# Calculated maximum zone-centre phonon frequency without LO shift and minimum optical phonon frequency of crystals that contain nickel

EAM calculations in LAMMPS give the maximum zone-centre phonon frequency without LO shift and minimum optical phonon frequency shown below for 8 crystals that contain nickel.

```
crystal      structure  max. phonon at Γ, no LO shift (cm⁻¹)  min. optical phonon at Γ (cm⁻¹)
CoNiPd2           P2/m                                261.56                               83
NiCu2Pt         P4/mmm                                278.42                              145
TaNi3            Fm-3m                                254.50                              186
NiCuPt    half-Heusler                                258.42                              171
NiCu              R-3m                                286.60                              120
Co3NiCu4            C2                                301.43                              122
Al5Ni             P2/m                                390.68                               87
Ta4Co7Ni          C2/m                                422.95                               63
```

Of all entries, Ta4Co7Ni has the highest maximum zone-centre phonon frequency without LO shift, at 422.95 cm⁻¹, and TaNi3 the lowest, at 254.50 cm⁻¹. Where the minimum optical phonon frequency is higher, the maximum zone-centre phonon frequency without LO shift is usually lower. One case against the tendency is Co3NiCu4 versus CoNiPd2: minimum optical phonon frequency 122 cm⁻¹ against 83 cm⁻¹, but maximum zone-centre phonon frequency without LO shift 301.43 cm⁻¹ against 261.56 cm⁻¹, so the maximum zone-centre phonon frequency without LO shift of Co3NiCu4 is higher.